## Computed band gap and surface energy, films that contain cadmium

Below are the band gap and surface energy for 9 films that contain cadmium. All values are my own calculations, done with PBEsol in Quantum ESPRESSO 7.5.

```
crystal             crystal structure    film  band gap (eV)  surface energy (J/m²)
Zn2CdO3(110)                   I4/mmm   6.7 Å          0.334                  0.545
Cd2Pb3Te2S3(11-20)                R3m   4.2 Å          1.744                  0.194
CdPb(11-20)                      R-3m  10.1 Å          0.000                  0.446
CdSnTeSe(11-20)                   R3m   4.3 Å          1.402                  0.203
Cd5Te2SeS2(11-20)                 R3m   4.3 Å          1.967                  0.240
Cd5TeSe2S2(100)                 I-4m2   4.3 Å          1.582                  0.290
Cd2AsBr(11-20)                   P3m1   6.2 Å          0.367                  0.404
CaCd(110)                   CsCl type  13.3 Å          0.000                  0.707
CdCN2(110)                      I-42d   3.4 Å          2.519                  0.282
```

Of all entries, CaCd(110) comes out with the highest surface energy (0.707 J/m²). The lowest surface energy is that of Cd2Pb3Te2S3(11-20), at 0.194 J/m². Sorting by surface energy roughly reverses the order by band gap, since higher surface energies tend to come with smaller band gaps. An exception is CdCN2(110): its surface energy is higher than that of Cd2Pb3Te2S3(11-20) (0.282 J/m² against 0.194 J/m²), yet its band gap is larger (2.519 eV against 1.744 eV).